Calculated values of effective electron mass and band gap follow for 10 crystals of space group P2_1/c. Method: PBEsol. Program: GPAW. Note on the mass column: it is taken from the formula and was not calculated.

| crystal | mean atomic mass (u) | electron mass (mₑ) | band gap (eV) |
|---|---|---|---|
| SiO2 | 20.0 | 2.6 | 5.8 |
| YTaO4 | 55.6 | 0.6 | 2.7 |
| RbBSe3 | 66.6 | 0.9 | 1.5 |
| ZrO2 | 41.1 | 1.4 | 3.6 |
| BaLa2ZrO6 | 60.2 | 0.6 | 2.4 |
| LaCuS2 | 66.6 | 0.5 | 1.2 |
| K5SnAs3 | 59.9 | 0.1 | 0.6 |
| La2MgTiO6 | 44.6 | 2.0 | 3.3 |
| RbHSO4 | 26.1 | 0.5 | 5.7 |
| RbBS3 | 38.5 | 1.6 | 2.2 |

The band gap of SiO2 is the largest in the set (5.8 eV). The band gap of K5SnAs3 is the smallest (0.6 eV). In most cases, a higher mean atomic mass goes with a smaller band gap.

YTaO4 and RbBS3 do not fit. With 55.6 u against 38.5 u, YTaO4 has the higher mean atomic mass. Its band gap, 2.7 eV, is nonetheless larger than that of RbBS3, 2.2 eV. Grouped by whether they contain oxygen: mean band gap is 3.9 eV for the 6 that do and 1.4 eV for those that do not.

Some of these crystals exist only on paper. Calculations like these do not show which ones can be made.